The table below lists the Fermi velocity and lattice parameter c of 10 crystals of space group P4/mmm that contain nitrogen, all calculated with PBEsol in VASP.

```
crystal  mean Fermi velocity (×10⁵ m/s)  c (Å)
FeNiN                             2.738   3.68
Cr2CN                             2.556   4.07
In2AgN                            3.728   4.19
ScBN2                             4.803   4.19
NbVN2                             4.858   4.24
TiTaN2                            8.076   4.29
MoSiN2                            5.971   4.30
HfTaN2                            9.749   4.43
CeHfN2                            4.110   4.74
Ta2SiN                            6.478   4.83
```

The Fermi velocity ranges from 2.556 ×10⁵ m/s for Cr2CN to 9.749 ×10⁵ m/s for HfTaN2. On the whole, the Fermi velocity is higher where the lattice parameter c is larger.

An exception is found in CeHfN2 and TiTaN2, where the crystal with the larger lattice parameter c, CeHfN2 (4.74 Å against 4.29 Å), has the lower Fermi velocity, 4.110 ×10⁵ m/s against 8.076 ×10⁵ m/s. If we separate the 3 crystals that contain tantalum from the others, their mean Fermi velocity is 8.101 ×10⁵ m/s against 4.109 ×10⁵ m/s.